Calculated change in volume per atom and distance to the site's neighbours of point defects in crystals that contain gallium

For 7 point defects in crystals that contain gallium, the change in volume per atom and distance to the site's neighbours were calculated with GPAW at the PBE+D3(BJ) level and are given in the table.

| crystal | crystal structure | defect | change in volume (%) | mean distance to neighbours (Å) |
|---|---|---|---|---|
| Ga4Se3S | P3m1 | C-doped, +2% biaxial strain in the (0001) plane, cell of 32 atoms | −1.669 | 2.1143 |
| Ga2SeS | P3m1 | Cl-doped, cell of 48 atoms | −0.101 | 2.5377 |
| GaTe | P-6m2 | Zn-doped, cell of 32 atoms | −1.254 | 2.5745 |
| Ga4TeSe3 | P3m1 | Br-doped, cell of 32 atoms | 0.598 | 2.6832 |
| AlGa5As6 | P3m1 | Pb-doped, cell of 36 atoms | 2.575 | 2.7325 |
| Ga4Te3S | P3m1 | Pb-doped, −2% biaxial strain in the (0001) plane, cell of 32 atoms | 0.317 | 2.8418 |
| GaInSe2 | R3m | 14.3% Pb, +2% biaxial strain in the (0001) plane | 1.404 | 2.8724 |

With 2.8724 Å, GaInSe2 with 14.3% Pb has the largest distance to the site's neighbours in the table, while C-doped Ga4Se3S has the smallest, 2.1143 Å. Crystals with a larger change in volume per atom mostly also have a larger distance to the site's neighbours.

One exception is Cl-doped Ga2SeS. Its change in volume per atom is larger than that of Zn-doped GaTe (−0.101 % against −1.254 %), but its distance to the site's neighbours, 2.5377 Å, is smaller than that of Zn-doped GaTe, 2.5745 Å. The mean distance to the site's neighbours is 2.4979 Å for the 3 crystals that contain sulfur and 2.7157 Å for all other crystals in the table.